## The lattice parameter a and minimum direct gap of crystals of space group P4/nmm that contain bromine, as calculated

Here are 6 crystals of space group P4/nmm that contain bromine with their lattice parameter a and minimum direct gap, calculated with rev-vdW-DF2 using Quantum ESPRESSO. Keep in mind that the mean atomic mass comes from the formula, not from the calculations.

| crystal | a (Å) | minimum direct gap (eV) | mean atomic mass (u) |
|---|---|---|---|
| SrCaBr4 | 5.614 | 3.4 | 74.6 |
| SrSnBr4 | 5.623 | 2.7 | 87.7 |
| BaGeBr4 | 5.497 | 2.4 | 88.3 |
| BiBrO | 3.947 | 2.2 | 101.6 |
| PbBrF | 4.188 | 2.5 | 102.0 |
| SrPbBr4 | 5.695 | 2.7 | 102.4 |

- Crystals with a larger lattice parameter a mostly have a larger minimum direct gap as well, though not in every case.
- Against this, SrPbBr4 has a larger lattice parameter a than SrCaBr4 (5.695 Å against 5.614 Å), while its minimum direct gap is smaller: 2.7 eV against 3.4 eV.
- Averaged over the 3 crystals that contain strontium, the minimum direct gap comes to 2.9 eV. For the rest it is 2.4 eV.